Surface energy, mean nearest-neighbour distance and work function in a set of films with (100) faces

The table lists 8 films with (100) faces. For each, it gives the surface energy, mean nearest-neighbour distance and work function. All values were calculated with vdW-DF-cx in SIESTA.

```
crystal         crystal structure    film  surface energy (J/m²)  mean nearest-neighbour distance (Å)  work function (eV)
Li2Sn5(100)                P4/mbm   5.1 Å                    0.6                                2.935               3.724
TiIrO4(100)                  Cmmm  12.8 Å                    1.7                                1.923               5.913
Y2Pd2Pb(100)               P4/mbm   3.9 Å                    1.5                                2.852               3.218
ReMo2(100)                   Fmmm   4.7 Å                    4.0                                2.559               3.757
HfCoNiSi2(100)              I-4m2   3.7 Å                    2.6                                2.268               4.296
TiNbO4(100)                  Cmmm  13.2 Å                    1.0                                1.918               4.915
NbCrN(100)                 P4/nmm   6.0 Å                    3.6                                2.005               3.600
CrO2(100)                P4_2/mnm   6.6 Å                    1.5                                1.828               6.024
```

Among these crystals, Li2Sn5(100) has the largest mean nearest-neighbour distance. CrO2(100) has the smallest one. Compare the work function with the mean nearest-neighbour distance. Crystals with a larger work function mostly have a smaller mean nearest-neighbour distance. This is a tendency, not a rule. Not every pair fits. ReMo2(100) has the larger work function, 3.757 eV compared with 3.600 eV for NbCrN(100). Its mean nearest-neighbour distance, 2.559 Å, is larger than the 2.005 Å of NbCrN(100).